Crystals that contain sulfur: effective hole mass and density

We start from a table of 11 crystals that contain sulfur. The columns give the effective hole mass and density, which were obtained from PBEsol calculations run in VASP.

| crystal | hole mass (mₑ) | density (g/cm³) |
|---|---|---|
| MgMnCu4Si2S8 (Pm) | 0.687 | 3.71 |
| Sc2CS (R3m) | 1.056 | 2.86 |
| AlGa3Cd2S8 (C2) | 0.469 | 3.85 |
| NaLiS2 (P6_3/mmc) | 0.716 | 2.04 |
| ZnHgS2 (Pmn2_1) | 0.187 | 6.20 |
| Zn5TeSe3S (Imm2) | 0.244 | 5.27 |
| ScCu3S3 (R-3) | 0.393 | 5.01 |
| MgZn5S6 (R3) | 0.471 | 3.80 |
| Mg3Zn6Cd3Se8S4 (Cm) | 0.381 | 4.59 |
| MgSc4ZnS8 (F-43m) | 0.476 | 3.02 |
| AlInS3 (Cm) | 0.998 | 3.82 |

In most rows, the effective hole mass is smaller when the density is higher. This is a tendency rather than a strict rule. An exception appears with AlInS3 and MgSc4ZnS8. Although AlInS3 has the higher density (3.82 g/cm³ against 3.02 g/cm³), its effective hole mass of 0.998 mₑ is larger than the 0.476 mₑ of MgSc4ZnS8.

Among the crystals, 5 contain zinc. Their effective hole mass averages 0.352 mₑ, and that of the other crystals averages 0.720 mₑ. Compare MgZn5S6 and AlInS3. Their density is nearly the same (3.80 g/cm³ and 3.82 g/cm³), but their effective hole mass differs clearly: 0.471 mₑ against 0.998 mₑ.